Below are band gaps of 11 crystals that contain hafnium. None of the values is measured. They were computed in GPAW with HSE06@PBE. The structures were relaxed beforehand with PBE. The formula determines the mean atomic mass. No calculation was involved.

```
crystal	structure	band gap (eV)	mean atomic mass (u)
HfSi2SnO8	P1	5.140	40
MgHfO3	R3c	6.861	50
HfSnO4	P2_1/m	3.933	60
Li2HfMoO6	C2	4.510	38
HfS2	P2_1/c	1.854	81
BaHfAl2O6	R32	4.902	47
HfSiO4	Ima2	6.114	45
ZrHfPb2O6	I4/m	3.203	78
ZrHfO4	R-3m	5.450	56
HfZn2PbO6	R3	3.028	61
HfW2SnO10	Cm	2.335	59
```

Sorting by mean atomic mass roughly reverses the order by band gap. The crystals with a higher mean atomic mass mostly show a smaller band gap. Compare MgHfO3 with Li2HfMoO6. The mean atomic mass of MgHfO3 is higher, at 50 u against 38 u. The band gap of MgHfO3 is larger, at 6.861 eV against 4.510 eV. This breaks the trend. ZrHfPb2O6 and HfW2SnO10 form another exception. ZrHfPb2O6 has the higher mean atomic mass, at 78 u against 59 u. Yet its band gap is larger, at 3.203 eV against 2.335 eV. For band gap, MgHfO3 leads with 6.861 eV. HfS2 comes last with 1.854 eV. These calculations do not show whether all of these crystals can be made. Some exist only on paper.